**Data set of formation energy, volume per atom, density and density of states near the Fermi level for crystals of space group R-3 that contain selenium**

This data set lists the formation energy, volume per atom, density and density of states near the Fermi level of 9 crystals of space group R-3 that contain selenium, all calculated with rev-vdW-DF2 in VASP.

```json
[
  {"crystal": "MnPSe3", "formation energy (eV/atom)": -0.201, "volume per atom (Å³)": 22.550, "density (g/cm³)": 4.8, "DOS within 0.2 eV of the Fermi level (states/eV per atom)": 0.4},
  {"crystal": "AlPSe3", "formation energy (eV/atom)": -0.338, "volume per atom (Å³)": 22.518, "density (g/cm³)": 4.3, "DOS within 0.2 eV of the Fermi level (states/eV per atom)": 0.6},
  {"crystal": "TiW2Se6", "formation energy (eV/atom)": -0.585, "volume per atom (Å³)": 20.723, "density (g/cm³)": 7.9, "DOS within 0.2 eV of the Fermi level (states/eV per atom)": 0.4},
  {"crystal": "TiNb2Se6", "formation energy (eV/atom)": -0.945, "volume per atom (Å³)": 21.504, "density (g/cm³)": 6.1, "DOS within 0.2 eV of the Fermi level (states/eV per atom)": 0.6},
  {"crystal": "GaPSe3", "formation energy (eV/atom)": -0.164, "volume per atom (Å³)": 23.988, "density (g/cm³)": 4.7, "DOS within 0.2 eV of the Fermi level (states/eV per atom)": 0.4},
  {"crystal": "MoSn2Se6", "formation energy (eV/atom)": -0.344, "volume per atom (Å³)": 24.419, "density (g/cm³)": 6.1, "DOS within 0.2 eV of the Fermi level (states/eV per atom)": 0.5},
  {"crystal": "NiPSe3", "formation energy (eV/atom)": -0.121, "volume per atom (Å³)": 20.910, "density (g/cm³)": 5.2, "DOS within 0.2 eV of the Fermi level (states/eV per atom)": 0.7},
  {"crystal": "TiSn2Se6", "formation energy (eV/atom)": -0.542, "volume per atom (Å³)": 24.694, "density (g/cm³)": 5.7, "DOS within 0.2 eV of the Fermi level (states/eV per atom)": 0.5},
  {"crystal": "CoPSe3", "formation energy (eV/atom)": -0.189, "volume per atom (Å³)": 19.815, "density (g/cm³)": 5.5, "DOS within 0.2 eV of the Fermi level (states/eV per atom)": 0.2}
]
```

TiW2Se6 has the highest density in this set, 7.9 g/cm³, while AlPSe3 has the lowest, 4.3 g/cm³. Crystals with a higher density mostly have a lower formation energy, though not in every case.

Not every pair follows the trend. NiPSe3, whose density is higher than that of AlPSe3 (5.2 g/cm³ versus 4.3 g/cm³), has a formation energy of −0.121 eV/atom, which is higher than the −0.338 eV/atom found for AlPSe3. Among the crystals, 5 contain phosphorus. Their mean density is 4.9 g/cm³, compared with 6.5 g/cm³ for the others.